Here are density, mean nearest-neighbour distance, lattice parameter b and lattice parameter c of 6 crystals of space group P2_1. Every number comes from an LDA calculation in GPAW.

| crystal | density (g/cm³) | mean nearest-neighbour distance (Å) | b (Å) | c (Å) |
|---|---|---|---|---|
| SiGeO4 | 3.35 | 1.67 | 4.890 | 6.865 |
| Sn2PN3 | 6.52 | 1.76 | 5.367 | 5.541 |
| GaFe2As | 8.98 | 2.31 | 4.546 | 4.593 |
| Co2SiGe | 8.24 | 2.31 | 4.446 | 4.456 |
| Al2CoRu | 7.09 | 2.39 | 4.623 | 4.661 |
| Ru2SiGe | 9.49 | 2.40 | 4.733 | 4.740 |

The highest density in the table belongs to Ru2SiGe (9.49 g/cm³), the lowest to SiGeO4 (3.35 g/cm³). Mean nearest-neighbour distance tends to follow density: the entries with a higher density mostly show a larger mean nearest-neighbour distance. GaFe2As and Al2CoRu do not fit the tendency. The density of GaFe2As is higher (8.98 g/cm³ against 7.09 g/cm³), while its mean nearest-neighbour distance is smaller (2.31 Å against 2.39 Å).